Results for the density of states near the Fermi level and work function of films with (010) faces that contain silicon

We calculated the density of states near the Fermi level and work function of 10 films with (010) faces that contain silicon with PBEsol, using VASP, and collected the results in the table below. The geometries were taken from an earlier relaxation with PBE.

```
crystal           crystal structure                    film  DOS within 0.2 eV of the Fermi level (states/eV per atom)  work function (eV)
HfTiSi2(010)                 P2_1/m                   5.6 Å                                                      0.522                 4.0
HfTiSi4(010)                   Amm2                   7.2 Å                                                      0.720                 4.6
ZrTiSi2(010)                 Pmn2_1                  13.5 Å                                                      0.573                 2.6
Si3Ge4Sn2C(010)                Imm2                   6.0 Å                                                      0.405                 4.8
Si3Sn3S2O10(010)                  –  10 Å, S at the surface                                                      0.089                 5.5
CoAuSi2(010)                 Pmn2_1                   5.5 Å                                                      0.768                 5.1
NbWSi2Ge2(010)                 Amm2                   9.4 Å                                                      0.584                 4.3
TiSi2(010)                     Fddd                   6.2 Å                                                      0.618                 4.7
CoNiSiGe(010)                Pmc2_1                  11.8 Å                                                      0.383                 4.4
TiVSi4(010)                  P2_1/m                   5.3 Å                                                      0.593                 4.6
```

We found no systematic connection between the density of states near the Fermi level and the work function here. For ZrTiSi2(010) and NbWSi2Ge2(010), the density of states near the Fermi level was almost equal (0.573 states/eV per atom against 0.584 states/eV per atom), whereas the work function differed clearly (2.6 eV against 4.3 eV). The calculations placed CoAuSi2(010) at the top of the range in density of states near the Fermi level, with 0.768 states/eV per atom, and Si3Sn3S2O10(010) at the bottom, with 0.089 states/eV per atom.